## A look at volume per atom and elastic constant C13 in crystals that contain chlorine

Using SIESTA and vdW-DF-C09, we calculated the volume per atom and elastic constant C13 for 6 crystals that contain chlorine, and the table shows the results.

| crystal | structure | volume per atom (Å³) | C13 (GPa) |
|---|---|---|---|
| Cs2ClF | P4/mbm | 29.4 | 12.2 |
| ZnCl2 | R-3m | 20.5 | 15.1 |
| MnCl2 | R-3m | 21.6 | 15.8 |
| HgCl2 | R-3m | 24.6 | 19.4 |
| CaCl2 | R-3m | 26.2 | 18.1 |
| CdCl2 | R-3m | 23.9 | 16.1 |

Whatever the elastic constant C13, the volume per atom seems to go its own way in this table. The series ZnCl2 15.1 GPa, CdCl2 16.1 GPa, HgCl2 19.4 GPa changes just one element, moving down a group, and the elastic constant C13 increases at every step. HgCl2 has the highest elastic constant C13 in the table, at 19.4 GPa, and Cs2ClF the lowest, at 12.2 GPa.